## Results for films that contain strontium: electron affinity and ionisation energy

The table lists the electron affinity and ionisation energy of 6 films that contain strontium, calculated with LDA in SIESTA. The structures used here come from an earlier relaxation with r2SCAN.

| crystal | crystal structure | film | electron affinity (eV) | ionisation energy (eV) |
|---|---|---|---|---|
| Ba2Sr2P2O(100) | I4/mmm | 4.8 Å | 0.3 | 1.78 |
| Sr2Ca2BiSbO(100) | I4mm | 4.8 Å | 1.8 | 2.84 |
| Sr2SeS(110) | P4/mmm | 15.5 Å | 1.9 | 4.36 |
| Sr4MgZnN4(100) | Cmmm | 10.8 Å | 2.5 | 2.72 |
| Sr2HfSnO6(100) | I4/m | 8.5 Å | 3.6 | 6.06 |
| SrBi2O6(11-20) | P-31m | 11.1 Å | 6.3 | 6.97 |

- On the whole, the electron affinity and the ionisation energy rise together: where the electron affinity is larger, the ionisation energy is mostly higher too.
- The trend does not hold for Sr4MgZnN4(100) and Sr2Ca2BiSbO(100). Although Sr4MgZnN4(100) has the larger electron affinity, 2.5 eV compared with 1.8 eV, its ionisation energy of 2.72 eV is lower than that of Sr2Ca2BiSbO(100), 2.84 eV.
- The ionisation energy ranges from 1.78 eV for Ba2Sr2P2O(100) to 6.97 eV for SrBi2O6(11-20).